Crystals of three elements: mean nearest-neighbour distances

For 9 crystals of three elements, the mean nearest-neighbour distances were calculated with PET-OMAD-S using UPET 0.3.1, and the results are given below. The mean atomic mass in the table is not a calculated result but follows directly from the formula.

| crystal | structure | mean atomic mass (u) | mean nearest-neighbour distance (Å) |
|---|---|---|---|
| AlGaAu | half-Heusler | 97.9 | 2.610 |
| Si7GeSn4 | Pm | 62.0 | 2.430 |
| Hf3MoN4 | P-6m2 | 85.9 | 2.201 |
| RbWO3 | cubic perovskite | 63.5 | 2.144 |
| Hf3N2O3 | Cmcm | 76.4 | 2.078 |
| YGaN2 | I-42d | 46.7 | 2.045 |
| CdSeO3 | Pnma | 47.9 | 1.837 |
| LiAsF6 | R-3 | 24.5 | 1.814 |
| Si3Ge3N8 | Pm | 29.6 | 1.770 |

Among these crystals, the mean nearest-neighbour distance is largest for AlGaAu (2.610 Å) and smallest for Si3Ge3N8 (1.770 Å). As a tendency, the mean nearest-neighbour distance increases with the mean atomic mass, so crystals with a higher mean atomic mass mostly show a larger mean nearest-neighbour distance. The tendency does not hold for Hf3N2O3 and Si7GeSn4. Although the mean atomic mass of Hf3N2O3 is higher (76.4 u against 62.0 u), its mean nearest-neighbour distance is smaller (2.078 Å against 2.430 Å).